### Calculated Debye temperature, longitudinal speed of sound and density of crystals of space group I4/mmm that contain antimony

This table holds calculated Debye temperature, longitudinal speed of sound and density for 7 crystals of space group I4/mmm that contain antimony. The method was PBEsol, and the program was the unnamed code.

```
crystal,elastic Debye temperature (K),longitudinal speed of sound (km/s),density (g/cm³)
Ca4Sb2O,335,5.0,4.016
Ca2Sb,287,4.5,3.665
SrCaSb,254,4.1,4.142
BaNbSb2,228,3.8,6.803
La2Sb,220,3.7,7.062
Ba8Sb4H2O,206,3.5,5.404
Ba2Sb,165,2.9,5.364
```

Sorted by longitudinal speed of sound, the crystals fall in exactly the same order as sorted by Debye temperature. There is no exception. The 3 crystals that contain calcium have a mean longitudinal speed of sound of 4.5 km/s. The rest average 3.5 km/s. Of all entries, Ca4Sb2O shows the highest longitudinal speed of sound, 5.0 km/s. At the other end is Ba2Sb, with 2.9 km/s.